**Calculated surface energy and density of states near the Fermi level of films with (110) faces that contain germanium**

The table lists surface energy and density of states near the Fermi level for 20 films with (110) faces that contain germanium, all calculated with PBEsol in Quantum ESPRESSO.

| crystal | crystal structure | film | surface energy (J/m²) | DOS within 0.2 eV of the Fermi level (states/eV per atom) |
|---|---|---|---|---|
| ScVGe4(110) | F222 | 6.5 Å | 1.37 | 0.59 |
| WMoGe4(110) | Cmme | 8.1 Å | 1.99 | 0.52 |
| ZnCoRuGe(110) | F-43m | 6.2 Å | 1.82 | 0.99 |
| WSiGe(110) | I4mm | 4.6 Å | 2.16 | 0.91 |
| NiPtSiGe(110) | P4mm | 7.1 Å | 0.83 | 0.36 |
| TiNbSi2Ge2(110) | F222 | 4.2 Å | 1.55 | 0.47 |
| Ni2SiGe(110) | Pmm2 | 6.8 Å | 1.04 | 0.37 |
| NiGe(110) | Pnma | 7.2 Å | 1.80 | 0.55 |
| NiPdSiGe(110) | Pmm2 | 4.6 Å | 0.97 | 0.30 |
| MnNi2Ge(110) | Heusler | 6.1 Å | 1.61 | 0.57 |
| ZnRu2Ge(110) | P4/mmm | 6.3 Å | 1.85 | 1.22 |
| BaGe5(110) | Imma | 8.4 Å | 0.68 | 0.35 |
| TiSiGe(110) | F222 | 8.4 Å | 2.14 | 0.57 |
| LaNi2SiGe(110) | I4mm | 6.2 Å | 1.55 | 0.65 |
| ScTaGe4(110) | F222 | 6.6 Å | 1.53 | 0.45 |
| Co2NiGe(110) | Heusler | 7.9 Å | 1.97 | 1.17 |
| CoNiSiGe(110) | Pmm2 | 6.7 Å | 1.30 | 0.70 |
| TiNbGe4(110) | F222 | 4.3 Å | 1.50 | 0.55 |
| BaGe2(110) | I4_1/amd | 10.0 Å | 0.60 | 0.41 |
| PdPtSiGe(110) | Pmc2_1 | 9.3 Å | 1.19 | 0.35 |

A tendency is clear: where the surface energy is higher, the density of states near the Fermi level is mostly higher too. Compare WMoGe4(110) with CoNiSiGe(110): WMoGe4(110) has the higher surface energy, 1.99 J/m² against 1.30 J/m², and still its density of states near the Fermi level (0.52 states/eV per atom) is lower than that of CoNiSiGe(110) (0.70 states/eV per atom).